## Calculated maximum atomic spin moment, density of states near the Fermi level and degree of spin polarisation near the Fermi level of crystals of space group P4/mmm

The table lists the maximum atomic spin moment, density of states near the Fermi level and degree of spin polarisation near the Fermi level of 12 crystals of space group P4/mmm, calculated with MS2 in VASP 6.6.1. The crystal structures had been relaxed beforehand with PBEsol. Mean atomic masses are given for reference and were obtained from the formulae, not from the calculations.

```
crystal    max. spin moment of an atom (μB)  DOS within 0.2 eV of the Fermi level (states/eV per atom)  mean atomic mass (u)  degree of spin polarisation (%)
La2VNiO6                              1.421                                                      0.237                    48                            99.87
La2VCuO6                              1.036                                                      0.288                    49                            68.55
Co6PdPt                               1.931                                                      0.803                    82                            61.65
La2TiGaO6                             0.500                                                      0.272                    49                            61.58
MnGa2Fe                               2.422                                                      0.597                    63                            55.05
FeNiPt2                               3.288                                                      0.631                   126                            54.87
Ba2TaFeO6                             2.078                                                      0.266                    61                            27.70
MnFePd6                               4.027                                                      0.646                    94                            26.56
MnGa2Ru                               2.712                                                      0.438                    74                            24.24
MnFeNi6                               3.531                                                      0.411                    58                            22.97
MnFeCo6                               2.940                                                      0.771                    58                            15.81
MnFePt6                               3.955                                                      0.690                   160                             8.83
```

A larger maximum atomic spin moment mostly goes with a lower degree of spin polarisation near the Fermi level. An exception is seen for MnFePd6 and MnFeCo6: MnFePd6 has the larger maximum atomic spin moment of the two (4.027 μB against 2.940 μB), yet its degree of spin polarisation near the Fermi level is higher (26.56 % against 15.81 %).

Calculations of this kind do not show whether all of these crystals can be made, and some of them exist only on paper.